The table lists the formation energy, net spin moment per atom and volume per atom of 7 crystals that contain manganese, calculated with PBE in VASP 6.6.1. Unlike the other columns, the mean atomic mass comes from the formula alone.

```
crystal        structure  formation energy (eV/atom)  mean atomic mass (u)  net moment per atom (μB)  volume per atom (Å³)
Hf9Mn4P         P6_3/mmc                      −0.280                 132.7                     0.194                 18.13
Y4MnIn             F-43m                      −0.146                  87.6                     0.266                 26.86
YMn6Ge5Sn          P-6m2                      −0.286                  69.3                     0.907                 15.07
Ca3Sc2Mn17Ge8       Amm2                      −0.094                  57.5                     0.969                 15.62
Y2Mn2AlB2           C2/c                      −0.308                  48.0                     0.000                 14.73
MnSnSbAsO8            Cm                      −1.297                  41.5                     0.406                 14.14
MnO2               Fd-3m                      −1.647                  29.0                     1.000                 11.20
```

The volume per atom and the mean atomic mass broadly move together: crystals with a larger volume per atom generally have a higher mean atomic mass. Y4MnIn and Hf9Mn4P run against this: Y4MnIn has the larger volume per atom (26.86 Å³ against 18.13 Å³), yet its mean atomic mass is lower, 87.6 u against 132.7 u. The volume per atom of Y4MnIn is the largest in the table, at 26.86 Å³, and that of MnO2 the smallest, at 11.20 Å³.